### Effective hole mass, effective electron mass and volume per atom for a set of crystals of space group Cm

The table lists the effective hole mass, effective electron mass and volume per atom of 12 crystals of space group Cm, calculated with PBE in CP2K.

```
crystal      hole mass (mₑ)  electron mass (mₑ)  volume per atom (Å³)
NbVO5                  2.37                1.62                  13.7
CdSn5O6                1.44                0.59                  19.0
B4PN3                  0.36                0.44                   7.4
Ga2B3P2N3              0.36                0.40                  10.6
AlGaO3                 4.03                0.31                  10.3
ZnSnO2                 0.34                0.20                  17.0
AlGa5N6                0.44                0.18                  11.7
Zn8TeSeS6              0.35                0.14                  21.8
Al5Ga3As7P             0.18                0.08                  23.4
MnZn5Te4Se2            0.21                0.08                  28.0
AlGaIn4P6              0.15                0.07                  24.6
Ga4In2As3P3            0.09                0.03                  24.2
```

In most cases the effective hole mass is larger where the effective electron mass is larger. CdSn5O6 deviates from this trend: its effective electron mass (0.59 mₑ) exceeds that of AlGaO3 (0.31 mₑ), yet its effective hole mass (1.44 mₑ) is smaller than that of AlGaO3 (4.03 mₑ). The effective electron mass averages 0.68 mₑ over the 4 entries that contain oxygen and 0.18 mₑ over all other entries. Among the listed crystals, effective electron mass is largest for NbVO5 (1.62 mₑ) and smallest for Ga4In2As3P3 (0.03 mₑ). These calculations do not establish whether all of these crystals can be synthesised. Some are known only as computed structures.